### Volume per atom and Debye temperature of crystals that contain hafnium

The table lists 18 crystals that contain hafnium together with their volume per atom and Debye temperature, as calculated with PBEsol in CP2K.

| crystal | volume per atom (Å³) | elastic Debye temperature (K) |
|---|---|---|
| HfTaC2 (P4/mmm) | 11.5 | 588 |
| HfGeO4 (Cmmm) | 11.1 | 558 |
| HfGeO4 (P2_1/c) | 11.0 | 547 |
| Hf2Nb2PC2N (I4/mmm) | 12.8 | 546 |
| HfWN2 (P-6) | 11.3 | 520 |
| HfSnO4 (Cmmm) | 12.5 | 490 |
| HfRh3B (Pm-3m) | 13.7 | 424 |
| Hf2SN2 (P6_3/mmc) | 13.8 | 398 |
| HfN (zinc blende) | 14.3 | 387 |
| HfSiS4 (I4_1/amd) | 20.4 | 385 |
| HfSO (P2_13) | 14.8 | 373 |
| ZrHfSe2O2 (Pmm2) | 19.6 | 354 |
| HfPtSi (half-Heusler) | 18.4 | 316 |
| HfZn (CsCl type) | 17.3 | 272 |
| HfTiSe4 (Pc) | 22.1 | 246 |
| HfGeO4 (Amm2) | 23.5 | 232 |
| HfTiSe2S2 (C2) | 27.5 | 148 |
| HfSnSe2S2 (C2) | 29.1 | 136 |

None of the other crystals reaches the Debye temperature of HfTaC2, which is 588 K, and none goes below that of HfSnSe2S2, which is 136 K. On the whole, the Debye temperature goes down as the volume per atom goes up, although some crystals may not fit the trend.

HfSiS4 and HfZn go against this. The volume per atom of HfSiS4 is larger (20.4 Å³ versus 17.3 Å³), but its Debye temperature, 385 K, is higher than the 272 K of HfZn. HfGeO4 (P2_1/c) and HfTaC2 break the tendency too, since HfTaC2 reaches the larger volume per atom (11.5 Å³ against 11.0 Å³) but ends up with the higher Debye temperature (588 K against 547 K). For the 4 crystals that contain selenium, the Debye temperature comes to 221 K on average, against 431 K for the remaining ones.